### A table of density and volume per atom for crystals that contain molybdenum

In this example we computed the density and volume per atom of 16 crystals that contain molybdenum. Every calculation used PBE and was run in CP2K.

\begin{tabular}{lrr}
\hline
crystal & density (g/cm³) & volume per atom (Å³) \\
\hline
CrMoN2 (Pmm2) & 7.9 & 9.2 \\
VCrMo2N4 (P-3m1) & 7.7 & 9.4 \\
ZrTiMo4N6 (P-3m1) & 8.1 & 10.4 \\
NbMoN2 (Pmm2) & 8.5 & 10.6 \\
Li2HfMoO6 (R3) & 5.8 & 10.9 \\
Co3Mo (Cu3Au type) & 9.8 & 11.6 \\
Ni4Mo (I4/m) & 9.4 & 11.7 \\
TaW2Mo3N6 (P3m1) & 10.6 & 12.1 \\
TiAlCoMo (Pmmm) & 6.8 & 14.1 \\
NiPd2MoGe2 (P-4m2) & 9.3 & 15.3 \\
TiMo3 (P4/mmm) & 8.9 & 15.7 \\
TiMo2 (CdI2 type) & 8.3 & 15.9 \\
W3Mo2 (Fmmm) & 15.4 & 16.0 \\
NbMo2 (CdI2 type) & 9.5 & 16.6 \\
NbMoS4 (Pmn2\_1) & 4.7 & 18.7 \\
ReMoS6 (P4/m) & 4.7 & 20.8 \\
\hline
\end{tabular}

We also compared the density with the volume per atom, but in this table the two showed no clear relation. Mean atomic mass divided by volume per atom gives the density. In the units we used, u for mass and Å³ for volume, a factor of 1.6605 turned this into g/cm³. The density alone did not fix the volume per atom. For example, Ni4Mo (9.4 g/cm³) and NbMo2 (9.5 g/cm³) were very close in density, but their volume per atom values, 11.7 Å³ and 16.6 Å³, were clearly apart.